Computed elastic constant C11 and longitudinal speed of sound in crystals that contain yttrium

This table gives calculated values of the elastic constant C11 and longitudinal speed of sound for 21 crystals that contain yttrium. The calculations used PET-OMat-S as implemented in UPET 0.3.1. The mean atomic mass requires no calculation beyond the formula, so it is not a computed result.

```
crystal    structure  mean atomic mass (u)  C11 (GPa)  longitudinal speed of sound (km/s)
Y6ScInN8        R-3m                    50        311                                7.09
YO         rock salt                    52        285                                6.13
Y2In3N5       I4/mmm                    59        275                                6.25
YCoIrSi2       I-4m2                    79        273                                5.83
YFeNiSi2       I-4m2                    52        241                                6.71
YIn3C3      P6_3/mmc                    67        227                                5.43
SrYFe2O5      P4/mmm                    41        222                                6.06
YAl2GaN4       P-42m                    34        212                                7.27
YGaIn2O6       P-6m2                    48        209                                5.85
YAg3B          Pm-3m                    85        185                                4.22
YIn2Ru3       P6/mmm                   104        152                                4.50
Y2TiGe2       P4/mbm                    74        149                                5.27
YAl3      Cu3Au type                    42        146                                6.33
YAlPt          P-62m                   104        141                                4.20
YSb        rock salt                   105        139                                4.15
ErYZnCd        F-43m                   108         80                                3.54
Y2GaAg        P4/mmm                    89         75                                3.90
YTlSe2          R-3m                   113         71                                3.33
LiYTe2          R-3m                    88         67                                3.37
GdY             R-3m                   123         62                                2.95
Y2MgS4         P-6m2                    47         59                                4.79
```

Crystals with a higher longitudinal speed of sound tend to have a higher elastic constant C11 as well. The trend does not hold everywhere. Compared with YIn3C3, YAl3 has a higher longitudinal speed of sound (6.33 km/s against 5.43 km/s), but its elastic constant C11 is lower (146 GPa against 227 GPa). A similar longitudinal speed of sound does not guarantee a similar elastic constant C11. Y2In3N5 (6.25 km/s) and YAl3 (6.33 km/s) are close in longitudinal speed of sound, yet their elastic constant C11 is 275 GPa and 146 GPa.